Calculated band gap, mean nearest-neighbour distance and ionisation energy of films with (11-20) faces

Calculations with PBEsol in VASP gave the band gap, mean nearest-neighbour distance and ionisation energy of 12 films with (11-20) faces. The table below shows the results.

| crystal | crystal structure | film | band gap (eV) | mean nearest-neighbour distance (Å) | ionisation energy (eV) |
|---|---|---|---|---|---|
| MgZnSe2(11-20) | R3m | 4.1 Å | 2.727 | 2.4007 | 6.1 |
| ScAlMgO4(11-20) | R3m | 6.5 Å | 3.688 | 1.8871 | 5.9 |
| AlGaPN(11-20) | P3m1 | 6.9 Å | 1.505 | 1.9798 | 5.3 |
| Cd2Si2AsP3(11-20) | – | 8 Å, As at the surface | 0.476 | 2.2983 | 5.0 |
| GaCuO2(11-20) | P6_3/mmc | 5.9 Å | 0.811 | 1.8484 | 5.0 |
| AlGaSbAs(11-20) | R3m | 8.4 Å | 0.776 | 2.5035 | 4.9 |
| ScCuS2(11-20) | P3m1 | 9.3 Å | 1.019 | 2.2961 | 4.9 |
| In5Sb3AsP(11-20) | R3m | 8.9 Å | 0.793 | 2.6742 | 4.8 |
| Al3Ga2Sb5(11-20) | R3m | 8.7 Å | 0.581 | 2.6523 | 4.7 |
| GaN(11-20) | R-3m | 9.4 Å | 0.549 | 1.6907 | 4.4 |
| CaZn2SbAs(11-20) | P3m1 | 8.5 Å | 0.739 | 2.6067 | 4.1 |
| Rb4PdPtC4(11-20) | P-3m1 | 8.0 Å | 0.772 | 2.0772 | 2.6 |

The lowest ionisation energy is found for Rb4PdPtC4(11-20), with 2.6 eV. The highest is found for MgZnSe2(11-20), with 6.1 eV. The ionisation energy and the band gap tend to rise together. A higher ionisation energy usually goes with a larger band gap. Compare Cd2Si2AsP3(11-20) and Rb4PdPtC4(11-20). The ionisation energy is 5.0 eV for Cd2Si2AsP3(11-20) and 2.6 eV for Rb4PdPtC4(11-20). The band gap is 0.476 eV for Cd2Si2AsP3(11-20) and 0.772 eV for Rb4PdPtC4(11-20). So Cd2Si2AsP3(11-20) has the higher ionisation energy but the smaller band gap.